Below are 10 sheets that contain germanium with their mean nearest-neighbour distance, layer spacing and energy above the bulk. The values come from calculations with MACE-MPA-0+D3(BJ), run in MACE.

```
crystal         form  mean nearest-neighbour distance (Å)  layer spacing (Å)  energy above the bulk (J/m²)
Ge3As2P     2 layers                                 2.40             6.5203                           0.6
CdGeI4      2 layers                                 3.00             6.8550                           0.2
GeSnBi4Te8  2 layers                                 3.03            14.0006                           0.5
GeSnSb4Te8  2 layers                                 2.97            13.7180                           0.5
Ge2CO2      4 layers                                 1.86             6.2451                           0.8
Y2GeI2      3 layers                                 2.98            10.2406                           0.3
GeSnSe2S2   2 layers                                 2.52             5.8877                           0.4
SiGeP2      3 layers                                 2.30             6.4312                           0.5
GaGeTe      2 layers                                 2.51            11.6970                           0.3
GeSnS4      3 layers                                 2.27             5.3980                           0.4
```

The mean nearest-neighbour distance ranges from 1.86 Å for Ge2CO2 to 3.03 Å for GeSnBi4Te8. Crystals with a larger layer spacing mostly have a larger mean nearest-neighbour distance too. Not every pair fits. For Ge3As2P the layer spacing is 6.5203 Å, for GeSnSe2S2 it is 5.8877 Å, so Ge3As2P has the larger layer spacing. Its mean nearest-neighbour distance, 2.40 Å, is still smaller than that of GeSnSe2S2, 2.52 Å.